### Maximum gap near the Fermi level and maximum atomic spin moment for a set of point defects in crystals that contain oxygen

Below are the maximum gap near the Fermi level and maximum atomic spin moment for 13 point defects in crystals that contain oxygen, calculated with TASK as implemented in VASP 6.6.1. Before these calculations, all structures had been relaxed with HSE06.

```
crystal   crystal structure                        defect  max. gap near the Fermi level (eV)  max. spin moment of an atom (μB)
Al2O3                  R-3c    Cu-doped, cell of 40 atoms                                6.71                             0.979
In2O3                  R-3c    Au-doped, cell of 30 atoms                                0.97                             0.907
YTaO4                  C2/c                        25% Mo                                2.79                             0.858
CdSiSnO5               C2/c  Cd vacancy, cell of 47 atoms                                3.25                             0.790
Ti3Pb2O8               C2/m    Sb-doped, cell of 26 atoms                                2.45                             0.719
HfSiO4             I4_1/amd    Rh-doped, cell of 48 atoms                                2.96                             0.663
LiTaO3                  R3c    Sc-doped, cell of 70 atoms                                4.14                             0.510
MgMoO4                 C2/m     V-doped, cell of 24 atoms                                3.77                             0.444
KPH2O4                 Fdd2    Si-doped, cell of 32 atoms                                7.65                             0.425
Sc6TeO12                R-3    Ti-doped, cell of 38 atoms                                2.52                             0.245
Sr2GeO4                Ama2    La-doped, cell of 28 atoms                                2.90                             0.242
Bi2SiO5              Cmc2_1    Sb-doped, cell of 32 atoms                                2.17                             0.228
SiO2                 P6_322    Br-doped, cell of 36 atoms                                4.23                             0.222
```

Of all the entries, Cu-doped Al2O3 shows the largest maximum atomic spin moment (0.979 μB) and Br-doped SiO2 the smallest (0.222 μB). Comparing the maximum atomic spin moment with the maximum gap near the Fermi level row by row, no consistent pattern shows up.